Calculated surface energy and mean nearest-neighbour distance of films with (11-20) faces

Using UPET 0.3.1 with PET-OMat-S, the surface energy and mean nearest-neighbour distance were calculated for 9 films with (11-20) faces, and the results are collected below.

```
crystal            crystal structure   film  surface energy (J/m²)  mean nearest-neighbour distance (Å)
Pb2TeSe(11-20)                  R-3m  9.0 Å                    0.2                               2.9437
GaInS3(11-20)                    R3c  9.5 Å                    0.2                               2.3347
Sr2AgPtAs2(11-20)              P-6m2  4.3 Å                    0.7                               2.6867
VMnBi2(11-20)                  P-3m1  6.3 Å                    0.8                               2.7873
YInP2(11-20)                    R-3m  6.0 Å                    1.0                               2.7330
CoPd(11-20)                     R-3m  9.4 Å                    1.7                               2.5213
MoSiC2(11-20)                 P6_3mc  4.7 Å                    1.9                               1.8739
GaAlN2(11-20)                    R3m  6.3 Å                    2.0                               1.8557
YTaC2(11-20)                    R-3m  8.1 Å                    2.3                               2.2124
```

Crystals with a higher surface energy tend to have a smaller mean nearest-neighbour distance. The tendency does not hold for YInP2(11-20) and GaInS3(11-20). Although YInP2(11-20) has a higher surface energy (1.0 J/m², against 0.2 J/m² for GaInS3(11-20)), its mean nearest-neighbour distance of 2.7330 Å is larger than the 2.3347 Å of GaInS3(11-20).